Survey of Fermi velocity and density of states near the Fermi level across crystals that contain lead

The 11 crystals that contain lead considered here were each calculated with PBE, using FLEUR MaX-R8.1, and their Fermi velocity and density of states near the Fermi level are collected in the table. Structural relaxation was carried out beforehand with a different method, PBEsol.

```
crystal  structure  mean Fermi velocity (×10⁵ m/s)  DOS within 0.2 eV of the Fermi level (states/eV per atom)
CdAg2Pb    Heusler                          11.857                                                      0.320
Li2InPb    Heusler                          11.599                                                      0.336
Li3Pb        Fm-3m                           8.398                                                      0.317
PtPbTeS        R3m                           6.912                                                      0.402
SiPb3        P-4m2                           6.274                                                      0.267
Pb2SbF      P4/mmm                           5.481                                                      0.300
TaPbSe2      P-6m2                           5.077                                                      0.414
SrPb          Cmcm                           4.469                                                      0.440
NiPbS2       P-3m1                           4.453                                                      0.563
Ca2AgPb       Amm2                           4.379                                                      0.461
V2GePb        Pmmm                           3.362                                                      0.902
```

The data suggest an inverse tendency: where the Fermi velocity is higher, the density of states near the Fermi level is usually lower. An exception is CdAg2Pb. Its Fermi velocity (11.857 ×10⁵ m/s) is higher than that of SiPb3 (6.274 ×10⁵ m/s), yet its density of states near the Fermi level, 0.320 states/eV per atom, is higher than the 0.267 states/eV per atom of SiPb3.